Net spin moments per atom of crystals of two elements

Here are 11 crystals of two elements together with their net spin moments per atom. These values are calculated, not measured: the method is PBEsol, and the program is GPAW with local orbitals. Note the difference in kind here: the mean atomic mass comes from the formula alone, not from the calculations.

| crystal | mean atomic mass (u) | net moment per atom (μB) |
|---|---|---|
| Co3Rh (P-6m2) | 69.9 | 1.33 |
| Al4Co15 (P4/mmm) | 52.2 | 1.08 |
| FeTe (NiAs type) | 91.7 | 0.76 |
| CoS2 (Pa-3) | 41.0 | 0.26 |
| MnFe (CsCl type) | 55.4 | 1.51 |
| Co3Ir (P-6m2) | 92.3 | 1.20 |
| FeCo3 (Cu3Au type) | 58.2 | 1.73 |
| Mn3Ge (P6_3/mmc) | 59.4 | 1.04 |
| Fe3Sn (Fm-3m) | 71.6 | 1.52 |
| GaFe3 (P6_3/mmc) | 59.3 | 1.52 |
| FeTe (zinc blende) | 91.7 | 1.36 |

The largest net spin moment per atom in the table belongs to FeCo3 (1.73 μB). The smallest belongs to CoS2 (0.26 μB). There is no obvious tendency linking mean atomic mass and net spin moment per atom among these crystals.